### Results for crystals that contain germanium: effective electron mass, volume per atom and band gap

The table below lists the effective electron mass, volume per atom and band gap of 6 crystals that contain germanium. I calculated all values with PBE+D3 in VASP 6.6.1.

| crystal | electron mass (mₑ) | volume per atom (Å³) | band gap (eV) |
|---|---|---|---|
| SiGeS4 (I-4) | 0.8 | 23.018 | 2.21 |
| Li2GePbS4 (I-4) | 0.9 | 23.860 | 1.24 |
| GeSe2 (Ibam) | 0.5 | 29.732 | 0.77 |
| ZnGeN2 (R-3m) | 0.4 | 9.655 | 0.76 |
| Mg2Ge2SeC2S (Fmm2) | 0.4 | 17.587 | 0.51 |
| MgGeCS (Pmm2) | 0.4 | 16.940 | 0.50 |

In most cases, the crystal with the larger effective electron mass also has the larger band gap. One counterexample is Li2GePbS4 compared with SiGeS4. Its effective electron mass is larger (0.9 mₑ versus 0.8 mₑ), while its band gap is smaller (1.24 eV versus 2.21 eV). The band gap ranges from 0.50 eV for MgGeCS up to 2.21 eV for SiGeS4.